# Crystals that contain sulfur compared by maximum atomic spin moment, degree of spin polarisation near the Fermi level and density of states near the Fermi level

The rows hold 12 crystals that contain sulfur. Their maximum atomic spin moment, degree of spin polarisation near the Fermi level and density of states near the Fermi level are calculated values, obtained with WC in FLEUR. Before these calculations, each structure was relaxed with PBEsol. Mean atomic mass comes from the formula alone, not from the calculations.

```
crystal	structure	max. spin moment of an atom (μB)	degree of spin polarisation (%)	DOS within 0.2 eV of the Fermi level (states/eV per atom)	mean atomic mass (u)
SmS	rock salt	5.63	95.6	3.884	91.21
Pr2SO2	P-3m1	1.90	100.0	3.292	69.18
Eu2TeS	P4/mmm	6.75	94.4	1.787	115.90
FeCoS2	R-3m	2.90	59.0	0.946	44.72
MnFeSO	R3m	3.59	35.7	0.865	39.71
MnCr3S4	P2/m	2.77	11.8	0.793	42.40
Mn2Co3S2	R-3m	3.50	61.4	0.788	50.11
GdS	rock salt	6.80	50.7	0.771	94.66
MnCoS2	R-3m	3.80	45.5	0.717	44.50
CdFeSO	R3m	3.23	53.0	0.707	54.08
Cr2SeS	P3m1	3.53	93.5	0.592	53.76
VCuSeS	Pmm2	1.76	99.6	0.397	56.38
```

The density of states near the Fermi level of SmS is the highest here, at 3.884 states/eV per atom. That of VCuSeS is the lowest, at 0.397 states/eV per atom. No clear link between density of states near the Fermi level and mean atomic mass appears here.